### Films that contain tin compared by work function, surface energy and mean nearest-neighbour distance

Calculated values of work function, surface energy and mean nearest-neighbour distance are tabulated for 7 films that contain tin. The method is r2SCAN and the unnamed program.

```json
[
  {"crystal": "InSn(010)", "crystal structure": "Cmme", "film": "4.6 Å", "work function (eV)": 4.151, "surface energy (J/m²)": 0.42, "mean nearest-neighbour distance (Å)": 3.104},
  {"crystal": "Pd3Sn(311)", "crystal structure": "Cu3Au type", "film": "7.2 Å", "work function (eV)": 4.548, "surface energy (J/m²)": 1.51, "mean nearest-neighbour distance (Å)": 2.668},
  {"crystal": "Mg3Sn(0001)", "crystal structure": "P6_3/mmc", "film": "5.2 Å", "work function (eV)": 3.853, "surface energy (J/m²)": 0.57, "mean nearest-neighbour distance (Å)": 3.133},
  {"crystal": "NiPdSn4(101)", "crystal structure": "P4/mmm", "film": "11.0 Å", "work function (eV)": 4.363, "surface energy (J/m²)": 0.60, "mean nearest-neighbour distance (Å)": 2.678},
  {"crystal": "AuSn4(100)", "crystal structure": "Ccce", "film": "6.6 Å", "work function (eV)": 4.233, "surface energy (J/m²)": 0.38, "mean nearest-neighbour distance (Å)": 2.701},
  {"crystal": "AuSn(10-10)", "crystal structure": "NiAs type", "film": "11.3 Å", "work function (eV)": 4.417, "surface energy (J/m²)": 0.64, "mean nearest-neighbour distance (Å)": 2.810},
  {"crystal": "ScAuSn(110)", "crystal structure": "half-Heusler", "film": "16.1 Å", "work function (eV)": 4.115, "surface energy (J/m²)": 1.45, "mean nearest-neighbour distance (Å)": 2.767}
]
```

The work function tends to fall as the mean nearest-neighbour distance rises. AuSn(10-10) and AuSn4(100) go against this: AuSn(10-10) has the larger mean nearest-neighbour distance (2.810 Å against 2.701 Å), yet its work function is larger (4.417 eV against 4.233 eV). At 4.548 eV, the work function of Pd3Sn(311) is the largest in the table. That of Mg3Sn(0001), 3.853 eV, is the smallest.